**Crystals of three elements compared by effective hole mass, effective electron mass and formation energy**

The effective hole mass, effective electron mass and formation energy of 16 crystals of three elements were calculated with PBEsol in VASP and are gathered in the table that follows.

```json
[
  {"crystal": "CaPbSe2", "structure": "R-3m", "hole mass (mₑ)": 0.27, "electron mass (mₑ)": 0.196, "formation energy (eV/atom)": -1.2666},
  {"crystal": "Mg5ZnSe6", "structure": "P4/mmm", "hole mass (mₑ)": 0.46, "electron mass (mₑ)": 0.311, "formation energy (eV/atom)": -1.1141},
  {"crystal": "LuNbO4", "structure": "P2/c", "hole mass (mₑ)": 1.66, "electron mass (mₑ)": 2.091, "formation energy (eV/atom)": -3.2448},
  {"crystal": "ScGaAs2", "structure": "P3m1", "hole mass (mₑ)": 0.19, "electron mass (mₑ)": 0.749, "formation energy (eV/atom)": -0.5195},
  {"crystal": "Hf2N2O", "structure": "C2/c", "hole mass (mₑ)": 0.68, "electron mass (mₑ)": 0.691, "formation energy (eV/atom)": -2.3255},
  {"crystal": "ScGaO3", "structure": "P3m1", "hole mass (mₑ)": 1.06, "electron mass (mₑ)": 0.375, "formation energy (eV/atom)": -2.6177},
  {"crystal": "AlB5N6", "structure": "R3", "hole mass (mₑ)": 0.75, "electron mass (mₑ)": 0.452, "formation energy (eV/atom)": -1.2286},
  {"crystal": "Sc2AsN", "structure": "P3m1", "hole mass (mₑ)": 2.76, "electron mass (mₑ)": 0.998, "formation energy (eV/atom)": -1.0937},
  {"crystal": "Ga7As3P4", "structure": "Cm", "hole mass (mₑ)": 0.15, "electron mass (mₑ)": 0.074, "formation energy (eV/atom)": -0.3596},
  {"crystal": "Cs2NaI3", "structure": "P-3m1", "hole mass (mₑ)": 1.12, "electron mass (mₑ)": 0.315, "formation energy (eV/atom)": -1.5764},
  {"crystal": "Hf3SnS8", "structure": "I-42m", "hole mass (mₑ)": 0.55, "electron mass (mₑ)": 0.540, "formation energy (eV/atom)": -1.1597},
  {"crystal": "Rb4IBr3", "structure": "Pm-3m", "hole mass (mₑ)": 1.18, "electron mass (mₑ)": 0.359, "formation energy (eV/atom)": -1.7909},
  {"crystal": "Ga2InN3", "structure": "I-4m2", "hole mass (mₑ)": 0.21, "electron mass (mₑ)": 0.084, "formation energy (eV/atom)": -0.3802},
  {"crystal": "LuVO4", "structure": "I4_1/a", "hole mass (mₑ)": 2.00, "electron mass (mₑ)": 2.073, "formation energy (eV/atom)": -3.0451},
  {"crystal": "SrAsH", "structure": "R3m", "hole mass (mₑ)": 0.23, "electron mass (mₑ)": 0.344, "formation energy (eV/atom)": -0.7315},
  {"crystal": "Cs2BrF", "structure": "Heusler", "hole mass (mₑ)": 2.07, "electron mass (mₑ)": 0.351, "formation energy (eV/atom)": -2.1250}
]
```

Sorting the table by effective hole mass shows the formation energy changing in the opposite direction in most cases, if not in all. Not every pair follows it, however. For Sc2AsN the effective hole mass is 2.76 mₑ and for Hf2N2O it is 0.68 mₑ, so Sc2AsN has the larger effective hole mass, but its formation energy of -1.0937 eV/atom is higher than the -2.3255 eV/atom found for Hf2N2O.